I calculated the surface energy, work function and net spin moment per atom of 8 films that contain iron with LDA, using VASP, and put the results in the table below.

| crystal | crystal structure | film | surface energy (J/m²) | work function (eV) | net moment per atom (μB) |
|---|---|---|---|---|---|
| Cr3Fe2(100) | C2/m | 5.7 Å | 3.685 | 4.69 | 0.4 |
| Fe2Ni3(100) | C2/m | 7.1 Å | 3.016 | 4.70 | 1.4 |
| FeCo2Pt(010) | C2/m | 3.9 Å | 2.776 | 5.08 | 1.7 |
| FeB(001) | Pnma | 7.9 Å | 3.714 | 5.17 | 0.7 |
| Fe2Co(010) | Cmmm | 17.6 Å | 2.863 | 5.23 | 2.2 |
| Fe2CoCu(110) | Pmmm | 6.0 Å | 2.650 | 5.35 | 1.5 |
| Fe2CoNi(110) | Pmmm | 5.9 Å | 2.855 | 5.38 | 1.7 |
| FeNi2Pt(110) | Pmmm | 4.1 Å | 2.228 | 5.51 | 1.1 |

I see a tendency for a larger work function to come with a lower surface energy, with a few entries that don't follow it. It doesn't hold for every pair. For FeB(001) I get a work function of 5.17 eV and a surface energy of 3.714 J/m², for Fe2Ni3(100) a work function of 4.70 eV and a surface energy of 3.016 J/m², so FeB(001) has the larger work function but its surface energy is higher. The 3 crystals that contain nickel have a mean surface energy of 2.700 J/m², the others one of 3.138 J/m².